Calculated elastic constant C13, maximum zone-centre phonon frequency without LO shift and elastic constant C33 of crystals of space group P-4m2

Calculations with r2SCAN in GPAW 26.7.0 supplied the elastic constant C13, maximum zone-centre phonon frequency without LO shift and elastic constant C33 of the 10 crystals of space group P-4m2 shown in the table.

| crystal | C13 (GPa) | max. phonon at Γ, no LO shift (cm⁻¹) | C33 (GPa) |
|---|---|---|---|
| CsKMgTe2 | 15.0 | 230.81 | 38.1 |
| CsKMgSe2 | 17.4 | 255.43 | 47.8 |
| ZnCdSe2 | 49.8 | 196.28 | 78.3 |
| Zn3HgSe4 | 51.5 | 228.18 | 83.9 |
| MgZn3Se4 | 50.1 | 335.22 | 84.4 |
| CdZnS2 | 60.1 | 310.13 | 93.6 |
| GaInAs2 | 49.1 | 247.83 | 100.4 |
| YGaP2 | 54.9 | 341.17 | 118.0 |
| Al4As3P | 58.7 | 437.54 | 121.5 |
| SiGe3 | 49.0 | 404.68 | 137.5 |

- The maximum zone-centre phonon frequency without LO shift and the elastic constant C33 tend to rise together in this table.
- One departure from the trend concerns CsKMgTe2 and ZnCdSe2. The maximum zone-centre phonon frequency without LO shift is 230.81 cm⁻¹ for CsKMgTe2 and 196.28 cm⁻¹ for ZnCdSe2, while the elastic constant C33 is 38.1 GPa and 78.3 GPa respectively, so the elastic constant C33 of CsKMgTe2 is lower.
- The mean maximum zone-centre phonon frequency without LO shift is 253.78 cm⁻¹ for the 4 crystals that contain selenium and 328.69 cm⁻¹ for all other crystals in the table.